## Crystals of four elements: mean nearest-neighbour distance and density

The table lists the mean nearest-neighbour distance and density of 11 crystals of four elements, as calculated with MACE-MPA-0 in MACE. Mean atomic masses are obtained from the formulas alone and were not calculated.

\begin{tabular}{lrrrr}
\hline
crystal & structure & mean nearest-neighbour distance (Å) & mean atomic mass (u) & density (g/cm³) \\
\hline
TaPtIrW & Pmm2 & 2.774 & 188.02 & 19.899 \\
Ni4Ag2Au3Sn3 & P-3m1 & 2.664 & 116.46 & 11.798 \\
ZrMnInAu & P4mm & 2.853 & 114.49 & 10.165 \\
ZnHgTeS & P3m1 & 2.499 & 106.41 & 6.225 \\
Sr4BiSb4P3 & I4mm & 2.735 & 94.95 & 5.017 \\
AlGaIn2As4 & Cm & 2.533 & 78.25 & 4.909 \\
Zn2AgBiO4 & Pmc2\_1 & 2.089 & 63.95 & 7.494 \\
Al3GaB2As6 & Cm & 2.263 & 51.82 & 4.234 \\
K2TiSb2S6 & P-3 & 2.640 & 51.09 & 3.177 \\
YScAl2N4 & Cm & 2.061 & 30.48 & 4.455 \\
MgSi2GeN4 & I-4 & 1.882 & 26.14 & 3.710 \\
\hline
\end{tabular}

Of all entries, the density is highest for TaPtIrW (19.899 g/cm³) and lowest for K2TiSb2S6 (3.177 g/cm³). Crystals with a higher density tend to have a higher mean atomic mass as well. This tendency is not followed by Zn2AgBiO4 and Sr4BiSb4P3. Although Zn2AgBiO4 has the higher density (7.494 g/cm³ against 5.017 g/cm³), its mean atomic mass is lower (63.95 u against 94.95 u). Sr4BiSb4P3 is the less dense of the two, although its atoms are heavier. This is explained by the room they take up: the volume per atom is 31.4 Å³ for Sr4BiSb4P3 against 14.2 Å³ for Zn2AgBiO4. Since density is the mean atomic mass divided by the volume per atom, the larger volume outweighs the heavier atoms.

Calculations of this kind do not show whether all of these crystals can be made. Some of them exist only on paper.